Computed density, net spin moment per atom and mean nearest-neighbour distance of crystals of space group I4/mmm that contain oxygen

For 9 crystals of space group I4/mmm that contain oxygen, the density, net spin moment per atom and mean nearest-neighbour distance given here were obtained from calculations with PBE, performed in VASP.

| crystal | density (g/cm³) | net moment per atom (μB) | mean nearest-neighbour distance (Å) |
|---|---|---|---|
| Gd2CuO4 | 8.01 | 1.99 | 2.15 |
| Tb2BiO2 | 8.83 | 2.37 | 2.53 |
| Nd2CoO4 | 7.67 | 1.13 | 2.10 |
| Sr3Ru2O7 | 5.93 | 0.33 | 2.14 |
| Ce2BiO2 | 8.11 | 0.25 | 2.58 |
| Sr4V3O10 | 5.26 | 0.04 | 2.10 |
| Ce2TeO2 | 6.93 | 0.40 | 2.58 |
| Sr2CrO4 | 5.23 | 0.29 | 2.11 |
| K2La2V3O10 | 5.06 | 0.14 | 2.06 |

Nd2CoO4 and Sr2CrO4 have nearly the same mean nearest-neighbour distance, 2.10 Å and 2.11 Å, yet their densities differ clearly, at 7.67 g/cm³ and 5.23 g/cm³. Crystals with a larger mean nearest-neighbour distance generally have a higher density as well, although the relation is not strict. Sr3Ru2O7 and Nd2CoO4 do not follow the tendency. The mean nearest-neighbour distance is 2.14 Å for Sr3Ru2O7 and 2.10 Å for Nd2CoO4, so larger for Sr3Ru2O7, while the density of Sr3Ru2O7 (5.93 g/cm³) is lower than that of Nd2CoO4 (7.67 g/cm³).